# Calculated outward shift of the neighbours and defect formation energy of point defects in crystals that contain cobalt

Calculations with PBEsol in VASP gave the outward shift of the neighbours and defect formation energy of 8 point defects in crystals that contain cobalt, which the table reports.

| crystal | crystal structure | defect | mean outward shift of neighbours (Å) | defect formation energy (eV) |
|---|---|---|---|---|
| Ti2CoNi3Si6 | Amm2 | Ni vacancy (site 1 of 2), cell of 23 atoms | -0.07 | 2.1 |
| HfAl8Co4 | I4/mmm | Co-on-Al antisite (next to 6 Al and 4 Co), cell of 26 atoms | -0.07 | 0.5 |
| Al5Co | P2/m | Al vacancy (next to 8 Al and 4 Co), cell of 35 atoms | -0.06 | 0.7 |
| FeCo2Ge | Heusler | Fe-on-Co antisite, cell of 32 atoms | -0.01 | -0.2 |
| CoNiSi4 | R-3m | Ni-on-Si antisite (10-fold site), cell of 24 atoms | -0.01 | 1.1 |
| CoBi | NiAs type | Co vacancy, cell of 31 atoms | -0.01 | -0.3 |
| ScCoTe | P-43m | Co vacancy, cell of 23 atoms | 0.02 | 0.4 |
| CoNi2Si6 | I4/mmm | Si-on-Co antisite, cell of 36 atoms | 0.12 | 4.0 |

Within this table, knowing the defect formation energy of a crystal does not indicate its outward shift of the neighbours.

Defect energies are given for neutral defects, with atoms exchanged with the pure elements.